# Point defects in crystals that contain silicon: gap between filled and empty levels and maximum atomic spin moment

The table below lists the gap between filled and empty levels and maximum atomic spin moment of 10 point defects in crystals that contain silicon, all calculated with r2SCAN in VASP.

| crystal | crystal structure | defect | gap between filled and empty levels (eV) | max. spin moment of an atom (μB) |
|---|---|---|---|---|
| Zn4Si3GeN8 | P1 | N vacancy (site 2 of 8), cell of 31 atoms | 0.6 | 0.15 |
| Cu2HgSiTe4 | I-42m | Bi-doped, cell of 40 atoms | 0.1 | 0.22 |
| Mg4Si2GeSnN8 | P1 | Ga-doped, cell of 32 atoms | 0.1 | 0.24 |
| MgSiN2 | I-42d | Sb-doped, cell of 40 atoms | 0.1 | 0.26 |
| CaCdSi2O6 | C2/c | Cd vacancy, cell of 39 atoms | 0.0 | 0.28 |
| Si3GeO8 | P2/m | Si vacancy (site 1 of 2), cell of 47 atoms | 0.0 | 0.50 |
| ZnSiO3 | Imm2 | 16.7% N | 0.9 | 0.54 |
| Al2SiO5 | P-1 | Al vacancy (site 4 of 4), cell of 31 atoms | 0.2 | 0.60 |
| Ni2SiO4 | spinel | 12.5% C | 0.3 | 1.67 |
| Si | diamond | Cr-doped, cell of 54 atoms | 0.3 | 2.72 |

Of the crystals in the table, Cr-doped Si has the largest maximum atomic spin moment (2.72 μB) and the N vacancy in Zn4Si3GeN8 has the smallest maximum atomic spin moment (0.15 μB). No clear trend links the gap between filled and empty levels to the maximum atomic spin moment in this set of results.